### Volume per atom, maximum zone-centre phonon frequency without LO shift and minimum optical phonon frequency across crystals that contain lead

This brief covers 18 crystals that contain lead. For each, it gives volume per atom, maximum zone-centre phonon frequency without LO shift and minimum optical phonon frequency. The values come from PET-OMAD-S calculations run in UPET.

```
crystal,volume per atom (Å³),"max. phonon at Γ, no LO shift (cm⁻¹)",min. optical phonon at Γ (cm⁻¹)
Na2SnPbI6 (P4/mmm),46.54,123.81,-85.12
RbPbI2Br (P4/mmm),45.65,97.23,-30.90
Rb2PbPBr (Cmmm),37.36,196.76,28.55
K2PbPBr (Cmmm),34.25,214.38,28.69
Li3GaPbTe4 (P-43m),30.70,318.50,22.60
Li2PbBiSb (P4mm),27.60,357.33,28.34
Ge3Pb5C2 (I-4m2),25.74,425.11,17.17
PbSnS2 (P4/nmm),24.67,201.85,-39.88
ZnPb2SeS2 (P3m1),22.90,259.22,40.06
PbBrF (P4/nmm),21.70,254.08,42.20
Li2PbAsP (P4mm),20.99,413.82,52.13
CdAg5Pb2 (Pmm2),20.18,151.53,36.30
ZnCu2PbS4 (Pmn2_1),20.14,315.63,44.77
GePb6C5 (Pmm2),20.07,551.16,40.69
Zn4PbSe2S3 (I4mm),20.06,301.29,13.88
NbCoPb (half-Heusler),17.87,239.39,181.06
Pb3As2O8 (C2),15.34,789.52,51.13
SiGePbN4 (I2_12_12_1),12.43,861.60,68.08
```

For volume per atom, Na2SnPbI6 leads with 46.54 Å³. SiGePbN4 comes last with 12.43 Å³. The trend is negative. A higher minimum optical phonon frequency usually comes with a smaller volume per atom. ZnPb2SeS2 goes against this trend. Its minimum optical phonon frequency is higher than that of Zn4PbSe2S3, 40.06 cm⁻¹ against 13.88 cm⁻¹. Yet its volume per atom is larger, 22.90 Å³ against 20.06 Å³. Mean volume per atom: 34.74 Å³ for the 4 crystals that contain bromine, 23.23 Å³ for all others. Read negative phonon frequencies in the table as imaginary frequencies. Their presence means that the structure is not stable in this form.